**The volume per atom and density of crystals that contain antimony**

For 11 crystals that contain antimony, the table gives the volume per atom and density as SevenNet-l3i5 calculations in SevenNet yield them. The calculations play no part in the mean atomic mass, which the formula already gives.

```
crystal            volume per atom (Å³)  density (g/cm³)  mean atomic mass (u)
Al3SbAsP (P3m1)                    24.6             3.47                 51.43
Ga4SbP3 (Amm2)                     22.8             4.50                 61.70
Ga4Sb2AsP (R3m)                    25.5             5.11                 78.54
Ga4SbAs3 (P-43m)                   25.2             5.15                 78.18
In4Sb2AsP (R3m)                    32.3             5.20                101.09
LaTiSbO6 (P312)                    13.9             5.35                 44.95
AlGa2SbN4 (P-42m)                  13.0             5.48                 43.03
Sb3As5 (R3m)                       26.1             5.88                 92.49
GeBiSbTe4 (P2)                     34.0             6.38                130.54
BaCd2BiSb (P3m1)                   34.9             6.60                138.58
Ni3Sn2Sb (P6/mmm)                  17.9             8.27                 89.21
```

The mean atomic mass and the volume per atom mostly rise together in this table. One exception involves Ni3Sn2Sb and Al3SbAsP. Although Ni3Sn2Sb has the higher mean atomic mass, with 89.21 u against 51.43 u, its volume per atom of 17.9 Å³ is smaller than that of Al3SbAsP, 24.6 Å³. The volume per atom ranges from 13.0 Å³ for AlGa2SbN4 to 34.9 Å³ for BaCd2BiSb.